Point defects in crystals that contain boron: calculated change in volume per atom and density of states near the Fermi level

Using VASP at the r2SCAN level, we have calculated the change in volume per atom and density of states near the Fermi level of 16 point defects in crystals that contain boron. The results are collected in the table below.

```
crystal,crystal structure,defect,change in volume (%),DOS within 0.4 eV of the Fermi level (states/eV per atom)
CoNi3B2,Fmm2,25% Fe,0.63,0.68
Cr2AlB2,Cmmm,25% V,2.25,0.66
ScCo3B2,P6/mmm,"Hf-doped, cell of 36 atoms",-0.09,0.52
MoB,Cmcm,"Mn-doped, cell of 28 atoms",-0.74,0.41
V5SiB2,I4/mcm,"O-doped, cell of 32 atoms",-0.62,0.37
CrB4,Pnnm,12.5% S,23.72,0.29
MoB2,P6/mmm,"S-doped, cell of 24 atoms",15.11,0.27
WB2,P6_3/mmc,6.25% Ta,0.37,0.26
CdSnB4,Pmmm,"Al-doped, cell of 24 atoms",-2.72,0.25
ReB2,P6_3/mmc,12.5% Mo,0.39,0.22
MgHfB4,Pmmm,25% Ti,-1.74,0.22
Al2B3Sb5,Imm2,20% Te,0.80,0.18
B2AsN,Pm,16.7% Si,31.53,0.13
AlB2,P6/mmm,"P-doped, cell of 72 atoms",2.51,0.13
YB4,P4/mbm,"Se-doped, cell of 40 atoms",4.58,0.13
LaB6,Pm-3m,"Nd-doped, cell of 28 atoms",-0.42,0.13
```

Values of the change in volume per atom range from −2.72 % for Al-doped CdSnB4 to 31.53 % for B2AsN with 16.7% Si. The data provide no clear evidence of a correlation between the change in volume per atom and the density of states near the Fermi level.